The table below holds maximum zone-centre phonon frequency without LO shift and elastic constant C44 for 8 crystals that contain lead. All values were calculated with PBE+D3(BJ) using the unnamed code.

```
crystal  structure  max. phonon at Γ, no LO shift (cm⁻¹)  C44 (GPa)
ZnPbI4        R-3m                                153.01        5.5
CdPbI4        R-3m                                136.48        5.6
CdPbI4        P3m1                                136.34        5.8
MnPbI4        R-3m                                167.56        6.3
PtPbS4       P-3m1                                308.69        8.8
SiPbS4       P-4m2                                557.97       11.1
PbO         P4/nmm                                395.37       16.5
PtPb2        P-3m1                                115.78       23.4
```

The highest elastic constant C44 belongs to PtPb2 (23.4 GPa) and the lowest to ZnPbI4 (5.5 GPa). Elastic constant C44 and maximum zone-centre phonon frequency without LO shift show no consistent trend here. The 4 crystals that contain iodine average 5.8 GPa in elastic constant C44. The others average 14.9 GPa.